For 11 films with (010) faces we have calculated the ionisation energy, minimum direct gap and electron affinity with HSE06@PBE, and the runs were done in GPAW. The results are tabulated below. These runs used structures relaxed previously with PBEsol.

```
crystal,crystal structure,film,ionisation energy (eV),minimum direct gap (eV),electron affinity (eV)
RbC2N3(010),Pbcm,9.8 Å,6.96,5.6,1.39
MgSnO2(010),P2_1/m,3.5 Å,5.51,2.8,2.68
Li2AlGaO4(010),C2/m,7.1 Å,7.11,4.3,2.77
AlBN2(010),Pmc2_1,10.0 Å,6.13,3.4,2.84
CaCdS2O8(010),Amm2,6.9 Å,8.92,5.9,3.15
AlB3PN3(010),Cm,5.6 Å,6.13,3.0,3.19
MgZnO2(010),Pmc2_1,16.8 Å,6.67,3.4,3.23
Ga2SeS2(010),Cc,6.6 Å,6.52,2.9,3.57
Ge2SnTe2Se(010),Cm,4.2 Å,4.68,1.0,3.78
InAlN2(010),Pmc2_1,11.5 Å,6.04,2.2,3.91
AlGa2InS6(010),Cm,3.7 Å,6.39,2.5,3.92
```

Of the crystals listed, AlGa2InS6(010) has the largest electron affinity, at 3.92 eV, whilst RbC2N3(010) has the smallest, at 1.39 eV. Taken across the table, the crystals with the larger electron affinity mostly show the smaller minimum direct gap. It does not hold for MgZnO2(010) against MgSnO2(010): electron affinity 3.23 eV against 2.68 eV, but minimum direct gap 3.4 eV against 2.8 eV, so the minimum direct gap of MgZnO2(010) is larger. CaCdS2O8(010) and Li2AlGaO4(010) also break the pattern. Although CaCdS2O8(010) has a larger electron affinity than Li2AlGaO4(010) (3.15 eV and 2.77 eV respectively), its minimum direct gap is larger: 5.9 eV, compared with 4.3 eV. With an electron affinity of 3.15 eV, CaCdS2O8(010) is very near AlB3PN3(010) at 3.19 eV. The minimum direct gap is another matter: 5.9 eV against 3.0 eV.